### Results for elemental crystals: volume per atom and density

For 10 elemental crystals, we calculated volume per atom and density with PET-OMat-S as implemented in UPET, and the results are collected below.

```
crystal	volume per atom (Å³)	density (g/cm³)
Mn (Fmmm)	11.310	8.1
Au (C2/m)	18.018	18.2
Al (Ia-3d)	23.723	1.9
Ti (bcc)	17.238	4.6
Ga (Cmce)	20.251	5.7
Ca (I4/mmm)	42.063	1.6
Nb (Cccm)	18.765	8.2
Zn (hcp)	15.064	7.2
K (hcp)	73.452	0.9
Ca (fcc)	42.052	1.6
```

The density runs from 0.9 g/cm³ for K up to 18.2 g/cm³ for Au. The density and the volume per atom tend to move in opposite directions: where the density is higher, the volume per atom is mostly smaller. Look at Au and Mn to see that the rule is not strict: Au has a higher density (18.2 g/cm³ against 8.1 g/cm³), but a larger volume per atom (18.018 Å³ against 11.310 Å³). Au has more volume per atom than Mn, yet it is denser. That is because its atoms are heavier on average: 197 u compared with 55 u.